For 13 crystals of space group Cm, we calculated the density and volume per atom with PBE, using GPAW 26.7.0. The results are collected in the table below. The mean atomic mass needs no calculation, since it follows from the chemical formula alone.

```
crystal        density (g/cm³)  volume per atom (Å³)  mean atomic mass (u)
Hf2Si3GeN8               6.813                  10.9                  44.7
Zn3CdO4                  5.793                  13.3                  46.6
Zn6TeSO4                 5.511                  15.5                  51.3
GeSnS2                   4.576                  23.2                  63.9
Si2Ge3Sn                 4.444                  24.5                  65.5
Li4Cu3Au3Ge2             7.870                  16.8                  79.5
Ta2Nb4AsP5               8.216                  16.2                  80.3
Al2Ga2InSb4As            4.852                  29.8                  87.0
Zn3BeTe4                 5.394                  27.5                  89.4
Ge5SnTe4Se2              5.814                  27.4                  95.9
GaIn3Sb2As2              5.377                  31.2                 100.9
Cd3Te2S                  5.353                  32.3                 104.1
AlGaIn8Sb10              5.328                  34.8                 111.6
```

In general, the mean atomic mass is higher where the volume per atom is larger, with some exceptions. An example that departs from the trend is GeSnS2. Its volume per atom of 23.2 Å³ lies above the 16.2 Å³ of Ta2Nb4AsP5, yet its mean atomic mass is lower: 63.9 u against 80.3 u. Averaged over the 3 crystals that contain indium, the volume per atom is 31.9 Å³. For the remaining crystals, the average is 20.8 Å³.